# Data brief on crystals that contain tantalum: volume per atom and effective hole mass

I ran PBE calculations in Quantum ESPRESSO on 6 crystals that contain tantalum, and the table below collects their volume per atom and effective hole mass. I took the mean atomic mass from the formula, not from the calculations.

| crystal | structure | volume per atom (Å³) | hole mass (mₑ) | mean atomic mass (u) |
|---|---|---|---|---|
| TaVO5 | Pm | 12.88 | 2.2 | 44.6 |
| TaSbO5 | P2/m | 14.08 | 2.3 | 54.7 |
| K2TaAgS4 | Fddd | 29.16 | 1.5 | 61.9 |
| TaInSn2O6 | P4/mmm | 14.00 | 0.7 | 62.9 |
| TaAlPb2O6 | P4/mmm | 12.56 | 0.5 | 71.8 |
| Cs4TaBiCl12 | P-3m1 | 37.66 | 3.2 | 74.8 |

Of all entries, Cs4TaBiCl12 shows the largest volume per atom, 37.66 Å³. At the other end is TaAlPb2O6, with 12.56 Å³. On the whole, the effective hole mass follows the volume per atom: a larger volume per atom mostly comes with a larger effective hole mass. Compare K2TaAgS4 with TaVO5: K2TaAgS4 has the larger volume per atom (29.16 Å³ versus 12.88 Å³), but an effective hole mass (1.5 mₑ) that is smaller than that of TaVO5 (2.2 mₑ).

Volumes from PBE are usually slightly larger than measured ones, which makes the densities slightly too low. I cannot tell from these calculations whether all the crystals listed can be made. Some of them exist only on paper.